The numbers below are calculated, not measured: formation energy and bulk modulus for 6 crystals of space group P3m1, obtained with PBE in CP2K.

```
crystal    formation energy (eV/atom)  bulk modulus (GPa)
AlGaInSb3                       -0.13                  42
Hg3SeS2                         -0.18                  47
Al2GaSbP2                       -0.36                  64
YAlIn2N4                        -0.59                 126
TiMoSeS                         -0.72                 150
AlBPN                           -0.80                 162
```

Here the order by bulk modulus is the exact reverse of the order by formation energy for every crystal in the table.